## Computed values of outward shift of the neighbours, defect formation energy and maximum shift of a host atom for point defects in crystals that contain tantalum

This table holds calculated outward shift of the neighbours, defect formation energy and maximum shift of a host atom for 13 point defects in crystals that contain tantalum. I ran the calculations in MACE 0.3.16 at the MACE-MPA-0+D3(BJ) level.

| crystal | crystal structure | defect | mean outward shift of neighbours (Å) | defect formation energy (eV) | max. shift of a host atom (Å) |
|---|---|---|---|---|---|
| TaAlPb2O6 | Pmm2 | O vacancy (site 4 of 5), cell of 39 atoms | 0.114 | 5.47 | 0.11 |
| LaTaO4 | P2_1/c | O vacancy (site 1 of 4), cell of 23 atoms | 0.087 | 6.56 | 0.14 |
| NaLiTaNbO6 | R3 | Li-on-Na antisite, cell of 40 atoms | -0.088 | -0.27 | 0.16 |
| Lu2TaNbO8 | P2 | Ta-on-Lu antisite (site 1 of 2), cell of 24 atoms | -0.133 | 4.62 | 0.20 |
| TaReMo2S8 | Pmm2 | Ta-on-Mo antisite (site 2 of 2), cell of 24 atoms | 0.025 | -0.65 | 0.24 |
| Li4TaAlO6 | Amm2 | Al-on-Li antisite (5-fold site), cell of 36 atoms | -0.193 | 0.16 | 0.29 |
| LiTaO3 | R3c | Ta vacancy, cell of 39 atoms | 0.229 | 17.97 | 0.41 |
| TaSbO5 | Amm2 | O vacancy (next to 2 Sb), cell of 27 atoms | 0.080 | 2.41 | 0.44 |
| Li2TaNbO6 | R3 | Nb vacancy, cell of 39 atoms | 0.257 | 16.72 | 0.45 |
| Ta2NbSbO10 | Cm | O vacancy (site 1 of 8), cell of 27 atoms | -0.008 | 2.32 | 0.47 |
| LiTa2AgO6 | R3 | O vacancy (4-fold site), cell of 39 atoms | -0.064 | 5.13 | 0.60 |
| LuScTa2O8 | P2 | Ta vacancy (site 1 of 2), cell of 23 atoms | 0.042 | 15.82 | 0.79 |
| Y2TaNbO8 | C2 | Y vacancy (site 2 of 2), cell of 23 atoms | 0.226 | 13.33 | 0.80 |

I find that a higher defect formation energy usually goes with a larger outward shift of the neighbours here. I note the Ta-on-Lu antisite in Lu2TaNbO8 and the Ta-on-Mo antisite in TaReMo2S8 as one departure from the rule. The defect formation energy of the Ta-on-Lu antisite in Lu2TaNbO8 (4.62 eV) is higher than that of the Ta-on-Mo antisite in TaReMo2S8 (-0.65 eV), and still its outward shift of the neighbours, -0.133 Å, is smaller than 0.025 Å.

The same break occurs between the Ta vacancy in LuScTa2O8 and the O vacancy in TaAlPb2O6, too. In my data the Ta vacancy in LuScTa2O8 has a defect formation energy of 15.82 eV and the O vacancy in TaAlPb2O6 one of 5.47 eV, so the defect formation energy of the Ta vacancy in LuScTa2O8 is higher. Even so, the outward shift of the neighbours of the Ta vacancy in LuScTa2O8 comes out at 0.042 Å, which is smaller than the 0.114 Å of the O vacancy in TaAlPb2O6. In this table the highest defect formation energy belongs to the Ta vacancy in LiTaO3, with 17.97 eV, and the lowest defect formation energy to the Ta-on-Mo antisite in TaReMo2S8, with -0.65 eV.

The defects carry no charge, and each energy assumes that atoms are exchanged with the pure elements.